Calculated lattice parameter a, shear modulus and transverse speed of sound of crystals of space group P6_322

This table collects calculated lattice parameter a, shear modulus and transverse speed of sound for 9 crystals of space group P6_322. All values come from PBEsol calculations carried out in VASP.

```
crystal,a (Å),shear modulus (GPa),transverse speed of sound (km/s)
Hf3CN2,5.4548,172.24,3.5
LiTaO3,4.9757,119.42,3.9
Al5W,4.8771,103.41,4.2
Al5Mo,4.8794,100.04,4.9
Ti3N,5.0922,75.28,3.9
TaAl5,4.9812,67.87,3.5
Cu5W,4.4513,51.39,2.1
Pt3N,5.1820,27.74,1.2
MgNi2Te3,7.1147,23.76,1.8
```

At one end of the range stands Hf3CN2, with a shear modulus of 172.24 GPa. At the other stands MgNi2Te3, with 23.76 GPa. There is a general tendency for the transverse speed of sound to be higher in crystals with a higher shear modulus. Compared with Al5Mo, Hf3CN2 has the higher shear modulus (172.24 GPa against 100.04 GPa) and yet the lower transverse speed of sound (3.5 km/s against 4.9 km/s).